# A table of crystals of space group Cmcm that contain chlorine with effective electron mass and lattice parameter b

This table lists 6 crystals of space group Cmcm that contain chlorine. For each one it gives the effective electron mass and lattice parameter b. All values were calculated with r2SCAN+D3(BJ) in VASP 6.6.1.

\begin{tabular}{lrr}
\hline
crystal & electron mass (mₑ) & b (Å) \\
\hline
AgBiSCl2 & 0.38 & 13.619 \\
CuBiTeCl2 & 0.38 & 13.203 \\
CuBiSeCl2 & 0.40 & 12.713 \\
CuBiSCl2 & 0.46 & 12.554 \\
LiBiSCl2 & 0.42 & 12.264 \\
CuBiCl2O & 0.43 & 12.188 \\
\hline
\end{tabular}

The lattice parameter b runs from 12.188 Å for CuBiCl2O up to 13.619 Å for AgBiSCl2. Now compare the lattice parameter b with the effective electron mass. A larger lattice parameter b mostly comes with a smaller effective electron mass. The trend isn't perfect. Compare CuBiSCl2 with LiBiSCl2. Lattice parameter b: 12.554 Å and 12.264 Å. Effective electron mass: 0.46 mₑ and 0.42 mₑ. So CuBiSCl2 has the larger lattice parameter b, but its effective electron mass is larger. Take CuBiSCl2 12.554 Å, CuBiSeCl2 12.713 Å, CuBiTeCl2 13.203 Å. One element swaps for the next one down the group. The lattice parameter b rises each time.